Calculated effective electron mass and density of crystals of space group Cm

I calculated effective electron mass and density for 10 crystals of space group Cm with r2SCAN, using VASP 6.6.1. The results are collected in the table below.

```
crystal        electron mass (mₑ)  density (g/cm³)
MgSi2SnN4                    0.57             4.42
Cs4TeSe5                     0.53             4.39
Si4GeSnC6                    0.31             4.53
Al3Ga3SbAs3P2                0.21             4.22
BeCd5SeS5                    0.18             4.70
Zn4TeSeS2                    0.17             4.92
Cd6TeS5                      0.14             4.95
ZnHgS2                       0.12             6.07
Cd6Te5Se                     0.09             5.64
AlIn4AsP4                    0.09             4.54
```

Sorting by effective electron mass shows a tendency: the crystals with a larger effective electron mass mostly have a lower density. An exception is Cd6TeS5: its effective electron mass (0.14 mₑ) is larger than that of AlIn4AsP4 (0.09 mₑ), yet its density (4.95 g/cm³) is higher than that of AlIn4AsP4 (4.54 g/cm³). I record a further deviation for MgSi2SnN4 relative to Al3Ga3SbAs3P2: the effective electron mass of MgSi2SnN4 (0.57 mₑ) is larger than that of Al3Ga3SbAs3P2 (0.21 mₑ), whereas the density of MgSi2SnN4 (4.42 g/cm³) is higher than that of Al3Ga3SbAs3P2 (4.22 g/cm³).